## Calculated densities of states near the Fermi level for crystals of two elements

We calculated the densities of states near the Fermi level of 10 crystals of two elements with RPBE, using GPAW 26.7.0, and the results are collected in the table. For the structures themselves we relied on a previous relaxation with PBE. The column for mean atomic mass is determined by the formula alone, not by the calculations.

```
crystal             mean atomic mass (u)  DOS within 0.2 eV of the Fermi level (states/eV per atom)
GeSn (zinc blende)                    96                                                       0.04
CdSb4 (P2_1/c)                       120                                                       0.08
NiSi (Pmmn)                           43                                                       0.29
ZnCu4 (I4/m)                          64                                                       0.29
Ta2Si (I4/mcm)                       130                                                       0.56
Zr3O (P6_322)                         72                                                       0.71
LiRh3 (Imm2)                          79                                                       0.91
IrRu2 (CdI2 type)                    131                                                       0.97
Fe3Ni (Cu3Au type)                    57                                                       1.17
PdIr2 (I4/mmm)                       164                                                       1.33
```

The density of states near the Fermi level and the mean atomic mass do not appear to be connected in any evident way here. No crystal in the table exceeds PdIr2 in density of states near the Fermi level, which reaches 1.33 states/eV per atom there, and none falls below GeSn, at 0.04 states/eV per atom.